**Crystals of two elements, calculated Fermi velocity, net spin moment per atom and density of states near the Fermi level**

For 14 crystals of two elements, SIESTA calculations at the vdW-DF-cx level give the Fermi velocity, net spin moment per atom and density of states near the Fermi level shown below. Structures were relaxed beforehand with PBEsol. The mean atomic mass is not a calculated result. It follows from the formula.

```
crystal   structure  mean Fermi velocity (×10⁵ m/s)  net moment per atom (μB)  mean atomic mass (u)  DOS within 0.2 eV of the Fermi level (states/eV per atom)
InCo      CsCl type                             2.7                     0.087                 86.88                                                        0.8
VPt3         I4/mmm                             3.1                     0.119                159.05                                                        0.9
NiCu           C2/m                             2.2                     0.119                 61.12                                                        1.2
CoRu           R-3m                             4.1                     0.192                 80.00                                                        1.4
CrB2         P6/mmm                             2.7                     0.224                 24.54                                                        0.9
NiAg           P3m1                             2.4                     0.257                 83.28                                                        1.2
Ni3Pt    Cu3Au type                             2.6                     0.569                 92.79                                                        1.6
CoIr           R-3m                             4.0                     0.664                125.58                                                        1.4
Co3Ru          R-3m                             3.1                     1.001                 69.47                                                        1.3
Co3Ir        P4/mmm                             2.9                     1.015                 92.25                                                        1.4
CoPt      CsCl type                             2.3                     1.102                127.01                                                        1.8
Co3Pd        P4/mmm                             3.1                     1.329                 70.80                                                        1.1
FeNi         P4/nmm                             3.0                     1.491                 57.27                                                        1.0
Fe3Pt    Cu3Au type                             3.2                     2.026                 90.65                                                        1.1
```

The Fermi velocity is highest for CoRu, at 4.1 ×10⁵ m/s, and lowest for NiCu, at 2.2 ×10⁵ m/s. In this table, Fermi velocity and net spin moment per atom show no clear relation. For the 4 crystals that contain nickel, the mean Fermi velocity comes to 2.5 ×10⁵ m/s. The remaining crystals give 3.1 ×10⁵ m/s.